**Band gaps of crystals of space group Pma2**

Using VASP with r2SCAN, I calculated the band gaps of 6 crystals of space group Pma2, as listed below. Before these runs, the structures had already been relaxed with PBEsol. Unlike the other columns, the mean atomic mass came from the formula alone.

| crystal | band gap (eV) | mean atomic mass (u) |
|---|---|---|
| Ga2Tl2SeS3 | 0.9 | 90.42 |
| BaPbO2 | 2.1 | 94.13 |
| Ga2Tl2TeSeS2 | 0.7 | 102.36 |
| SrPbO2 | 1.6 | 81.70 |
| Na2TeO3 | 2.8 | 36.93 |
| Ga2Tl2Te3Se | 0.4 | 126.25 |

Crystals with a larger band gap mostly had a lower mean atomic mass. BaPbO2 and Ga2Tl2SeS3 did not fit this. The band gap of BaPbO2 was larger (2.1 eV against 0.9 eV), but its mean atomic mass was higher, 94.13 u against 90.42 u. The 3 crystals that contain selenium had a mean band gap of 0.7 eV, against 2.2 eV for the rest. Of all the crystals in the table, Na2TeO3 came out with the largest band gap, 2.8 eV, while Ga2Tl2Te3Se came out with the smallest band gap, 0.4 eV.